The table lists 8 crystals that contain lead with their density of states near the Fermi level and mean nearest-neighbour distance, all calculated with PBEsol in VASP.

```
crystal	structure	DOS within 0.2 eV of the Fermi level (states/eV per atom)	mean nearest-neighbour distance (Å)
Re6GePbC2	P4/mmm	0.99	2.217
LaCoPb2	Cmcm	0.68	2.726
AlPbP	P3m1	0.43	2.489
La2ZnSi2Pb	Imm2	0.38	2.691
SiGePb	Imma	0.33	2.490
Ti2SnPbS6	P4/mmm	0.31	2.537
CaCuPbO4	I4mm	0.29	2.024
Cs2HgPbBr6	P4/mmm	0.04	3.020
```

Knowing the density of states near the Fermi level of a crystal in this set says little about its mean nearest-neighbour distance.